The table below lists the band gaps of 8 crystals that contain arsenic, calculated with r2SCAN in VASP 6.6.1. No calculation is needed for the mean atomic mass, which is determined by the formula.

| crystal | structure | band gap (eV) | mean atomic mass (u) |
|---|---|---|---|
| PtAs3 | Cu3Au type | 0.0 | 105 |
| NbAs | zinc blende | 0.0 | 84 |
| BAs | P-6m2 | 0.8 | 43 |
| GaAs | I-4m2 | 0.2 | 72 |
| As2Se | I4_1/amd | 0.0 | 76 |
| Ga4As3P | I-42m | 1.3 | 67 |
| Ga4As3N | I-42m | 0.5 | 65 |
| InB3As4 | I-42m | 0.8 | 56 |

Across the table, mean atomic mass and band gap tend to move in opposite directions: where the mean atomic mass is higher, the band gap is mostly smaller. Compared with BAs, Ga4As3P has the higher mean atomic mass (67 u against 43 u), but its band gap, 1.3 eV, is larger than the 0.8 eV of BAs.